Comparison of minimum direct gap, elastic constant C11 and shear modulus across crystals of two elements

Listed below are the minimum direct gap, elastic constant C11 and shear modulus of 9 crystals of two elements. None of the values is taken from experiment: each was calculated with rVV10, with Quantum ESPRESSO used for the runs.

| crystal | structure | minimum direct gap (eV) | C11 (GPa) | shear modulus (GPa) |
|---|---|---|---|---|
| MoSe2 | P6_3/mmc | 1.31 | 161.59 | 31.53 |
| Li3Sb | Fm-3m | 2.24 | 44.42 | 24.76 |
| AlN | P-6m2 | 2.00 | 415.77 | 48.26 |
| Li3Bi | Fm-3m | 0.94 | 38.53 | 20.66 |
| MoS2 | P6_3/mmc | 1.55 | 206.15 | 36.29 |
| GaP | P6_3/mmc | 0.91 | 181.98 | 17.87 |
| BN | P-6m2 | 4.43 | 869.08 | 92.44 |
| BN | R3m | 4.70 | 862.38 | 94.28 |
| GeS2 | P4_2/nmc | 0.93 | 134.71 | 18.15 |

The minimum direct gap and the shear modulus are seen to rise together in most cases, so that crystals with a larger minimum direct gap tend to show a higher shear modulus. If Li3Sb is compared with MoS2, the tendency is seen to be reversed. The minimum direct gap of Li3Sb (2.24 eV) is larger than that of MoS2 (1.55 eV), whereas its shear modulus (24.76 GPa) is lower than that of MoS2 (36.29 GPa). For the 3 crystals that contain nitrogen, the minimum direct gap averages 3.71 eV. The remaining crystals average 1.31 eV.